We calculated the volume per atom and density of states near the Fermi level of 8 crystals of space group P-3m1 with rSCAN, using VASP 6.6.1, and collect the values below.

\begin{tabular}{lrr}
\hline
crystal & volume per atom (Å³) & DOS within 0.2 eV of the Fermi level (states/eV per atom) \\
\hline
VMoC2 & 9.89 & 0.76 \\
WMoC2 & 10.48 & 0.32 \\
Al3Pt2 & 15.92 & 0.16 \\
SrSi2Ge2 & 22.97 & 0.22 \\
Be3Sb2 & 17.23 & 0.19 \\
Ta2NbC3 & 11.20 & 0.31 \\
IrMo & 15.10 & 0.88 \\
MgTl2C2 & 16.89 & 0.26 \\
\hline
\end{tabular}

IrMo reaches the highest density of states near the Fermi level in the table (0.88 states/eV per atom), while Al3Pt2 has the lowest (0.16 states/eV per atom). The table shows a tendency for the volume per atom to drop as the density of states near the Fermi level rises. An exception appears between SrSi2Ge2 (density of states near the Fermi level 0.22 states/eV per atom, volume per atom 22.97 Å³) and Al3Pt2 (density of states near the Fermi level 0.16 states/eV per atom, volume per atom 15.92 Å³). The density of states near the Fermi level is higher for SrSi2Ge2, but its volume per atom is larger. Another exception appears for IrMo and WMoC2. The density of states near the Fermi level of IrMo is higher (0.88 states/eV per atom against 0.32 states/eV per atom), while its volume per atom of 15.10 Å³ is larger than the 10.48 Å³ of WMoC2.